Table of density of states near the Fermi level, formation energy and volume per atom for crystals that contain nitrogen

Here 13 crystals that contain nitrogen are listed with density of states near the Fermi level, formation energy and volume per atom. These values were calculated in VASP with rev-vdW-DF2. No calculation enters the mean atomic mass. It is fixed by the composition.

```
crystal     structure  mean atomic mass (u)  DOS within 0.2 eV of the Fermi level (states/eV per atom)  formation energy (eV/atom)  volume per atom (Å³)
TaN           WC type                  97.5                                                        0.0                       -1.34                10.825
ScBN2            C2/m                  20.9                                                        0.1                       -1.26                 9.196
TiTaCN            R3m                  63.7                                                        0.3                       -1.23                10.402
TiNbCr2N2        P4mm                  45.5                                                        0.4                       -1.03                10.769
BeSiN2          P-6m2                  16.3                                                        0.1                       -0.29                 9.575
Ga2In2SbN3       P3m1                  66.6                                                        0.2                       -0.13                17.269
AlGa3Sb2N2         Cm                  63.5                                                        0.2                       -0.09                18.745
Ga2BSbN2         P3m1                  50.0                                                        0.1                       -0.06                14.063
Ga2InSbN2        P3m1                  67.3                                                        0.2                       -0.05                18.326
MgSiN2          P-6m2                  20.1                                                        0.7                        0.32                13.256
MnPb2N2        I4/mmm                  99.5                                                        0.3                        0.51                19.096
Ag4NCl          P-6m2                  80.2                                                        0.2                        0.63                16.822
SiPbN2          P-6m2                  65.8                                                        0.6                        1.00                16.366
```

The volume per atom ranges from 9.196 Å³ for ScBN2 to 19.096 Å³ for MnPb2N2. Where the formation energy is higher, the volume per atom is usually larger too. One exception is MgSiN2. Its formation energy of 0.32 eV/atom exceeds the -0.13 eV/atom of Ga2In2SbN3. Its volume per atom, 13.256 Å³, is nevertheless smaller than the 17.269 Å³ of Ga2In2SbN3. The tendency also fails for SiPbN2 and AlGa3Sb2N2. SiPbN2 has the higher formation energy, with 1.00 eV/atom compared with -0.09 eV/atom. Its volume per atom of 16.366 Å³ is nonetheless smaller than the value of 18.745 Å³ for AlGa3Sb2N2.